Calculated mean nearest-neighbour distance, Poisson's ratio, Debye temperature and bulk modulus of crystals that contain zirconium

The table below lists the mean nearest-neighbour distance, Poisson's ratio, Debye temperature and bulk modulus of 13 crystals that contain zirconium, which we calculate with PET-OMAD-S in UPET.

| crystal | mean nearest-neighbour distance (Å) | Poisson's ratio | elastic Debye temperature (K) | bulk modulus (GPa) |
|---|---|---|---|---|
| Sc3ZrB2C4 (Amm2) | 1.78 | 0.29 | 618.89 | 150.7 |
| ZrVN2 (R-3m) | 2.13 | 0.29 | 664.58 | 270.5 |
| ZrHf3N4 (P-6m2) | 2.25 | 0.24 | 511.02 | 241.4 |
| Zr3HfSi3Ge (Pm) | 2.60 | 0.24 | 433.54 | 133.8 |
| ZrNi2Si2 (I4/mmm) | 2.38 | 0.32 | 449.63 | 167.6 |
| ZrTaMoSi6 (P2) | 2.56 | 0.22 | 550.09 | 164.0 |
| ZrTi2N3 (Immm) | 2.12 | 0.27 | 725.04 | 257.6 |
| ZrHfIn2 (P2_1/m) | 2.84 | 0.30 | 263.26 | 100.8 |
| ZrCo2Si2 (I4/mmm) | 2.35 | 0.25 | 559.12 | 182.0 |
| ZrHf2Ti2N5 (C2/m) | 2.17 | 0.26 | 590.03 | 255.7 |
| Zr5Be (R32) | 2.93 | 0.38 | 244.01 | 91.6 |
| ZrHfCN (Pm) | 2.26 | 0.23 | 556.23 | 230.6 |
| Zr3Si3N8 (P31c) | 1.82 | 0.39 | 426.16 | 154.0 |

- On the whole, the Debye temperature rises with the bulk modulus, with some exceptions.
- Compared with Sc3ZrB2C4, ZrHf3N4 has a higher bulk modulus, 241.4 GPa against 150.7 GPa, but a Debye temperature that is lower, 511.02 K against 618.89 K.
- The mean bulk modulus is 235.0 GPa among the 6 crystals that contain nitrogen and 141.5 GPa among the others.